# Crystals that contain cobalt compared by degree of spin polarisation near the Fermi level and maximum atomic spin moment

Calculations with PBE in CP2K supplied the degree of spin polarisation near the Fermi level and maximum atomic spin moment shown for the 9 crystals that contain cobalt in this table. Whether every one of these crystals can be synthesised is not something these calculations reveal, and some are known only as hypothetical structures.

| crystal | degree of spin polarisation (%) | max. spin moment of an atom (μB) |
|---|---|---|
| Co2Ni2SiGe (P3m1) | 6.04 | 0.75 |
| FeCoNi2B4 (Pmm2) | 7.14 | 1.61 |
| Co2CuGe2 (Pmma) | 8.10 | 0.49 |
| CoRuSi2 (P2_1) | 17.63 | 0.81 |
| Ti2Nb2Co5Ni (P4/mmm) | 21.13 | 1.27 |
| Fe5Co4Pd (P4/mmm) | 53.33 | 3.00 |
| MnCoB2 (P2_1/m) | 60.22 | 1.93 |
| Fe2Co2NiPt (P4/mmm) | 64.67 | 2.86 |
| Fe4Co3Pt (P4/mmm) | 66.79 | 2.97 |

There is a broad tendency for the degree of spin polarisation near the Fermi level to follow the maximum atomic spin moment, so that a larger maximum atomic spin moment mostly comes with a higher degree of spin polarisation near the Fermi level. Not every pair follows it, however. For FeCoNi2B4 the maximum atomic spin moment is 1.61 μB and for CoRuSi2 it is 0.81 μB, so FeCoNi2B4 has the larger maximum atomic spin moment, but its degree of spin polarisation near the Fermi level of 7.14 % is lower than the 17.63 % found for CoRuSi2.

A similar exception holds for Fe5Co4Pd compared with Fe2Co2NiPt: with 3.00 μB against 2.86 μB, Fe5Co4Pd has the larger maximum atomic spin moment, but its degree of spin polarisation near the Fermi level is lower, at 53.33 % as opposed to 64.67 % for Fe2Co2NiPt. At 3.00 μB, the maximum atomic spin moment of Fe5Co4Pd is the largest listed, whereas that of Co2CuGe2, at 0.49 μB, is the smallest. A mean maximum atomic spin moment of 2.61 μB is found for the 4 crystals that contain iron, compared with 1.05 μB for all other entries.